The following table contains 9 films with (10-10) faces. For each, the ionisation energy and band gap were computed with PBE+D3(BJ) in GPAW 26.7.0. The crystal structures used in these calculations had previously been relaxed with PBEsol.

| crystal | crystal structure | film | ionisation energy (eV) | band gap (eV) |
|---|---|---|---|---|
| GaSb(10-10) | wurtzite | 14.9 Å | 4.4 | 0.44 |
| ZnTe(10-10) | P6_422 | 13.5 Å | 4.9 | 0.81 |
| BP(10-10) | wurtzite | 13.8 Å | 4.9 | 0.46 |
| CdTe(10-10) | wurtzite | 11.9 Å | 5.2 | 1.29 |
| GaP(10-10) | wurtzite | 6.6 Å | 5.3 | 1.55 |
| Li2HCl(10-10) | R-3m | 3.8 Å | 5.3 | 3.57 |
| MgO(10-10) | – | 14 Å, Mg at the surface | 5.4 | 2.94 |
| ZnS(10-10) | wurtzite | 6.6 Å | 5.9 | 2.43 |
| LiGaS2(10-10) | P-3m1 | 18.3 Å | 6.3 | 1.43 |

The ionisation energy ranges from 4.4 eV for GaSb(10-10) to 6.3 eV for LiGaS2(10-10). Crystals with a larger band gap tend to have a higher ionisation energy as well, although the relation is not strict. The tendency does not hold for Li2HCl(10-10) and LiGaS2(10-10): with 3.57 eV the band gap of Li2HCl(10-10) is larger than the 1.43 eV of LiGaS2(10-10), while the ionisation energy of Li2HCl(10-10), 5.3 eV, is lower than that of LiGaS2(10-10), 6.3 eV.